**Surface energy and mean nearest-neighbour distance for a set of films that contain rhodium**

Calculations with PET-OMAD-S, performed in UPET, provide the surface energy and mean nearest-neighbour distance of the 7 films that contain rhodium gathered in the following table.

| crystal | crystal structure | film | surface energy (J/m²) | mean nearest-neighbour distance (Å) |
|---|---|---|---|---|
| RhPbBi(010) | Ima2 | 10.1 Å | 0.470 | 2.741 |
| HfGaRh(10-10) | P-62m | 6.3 Å | 2.018 | 2.591 |
| Pd2RhIr(010) | C2/m | 4.1 Å | 2.354 | 2.579 |
| RhRu3(001) | Cmcm | 8.6 Å | 2.593 | 2.550 |
| Rh4Ru3(100) | C2/m | 4.5 Å | 2.784 | 2.521 |
| Rh2SiGe(010) | Pmc2_1 | 19.3 Å | 2.399 | 2.380 |
| RhB(10-10) | NiAs type | 8.7 Å | 2.687 | 2.065 |

- On the whole, the mean nearest-neighbour distance is smaller where the surface energy is higher, although the trend is not strict.
- An example of an exception is provided by RhRu3(001) and Rh2SiGe(010). The surface energy is higher for RhRu3(001) (2.593 J/m²) than for Rh2SiGe(010) (2.399 J/m²), but the mean nearest-neighbour distance is larger for RhRu3(001), at 2.550 Å against 2.380 Å.
- Among these crystals, Rh4Ru3(100) has the highest surface energy, at 2.784 J/m², while RhPbBi(010) has the lowest, at 0.470 J/m².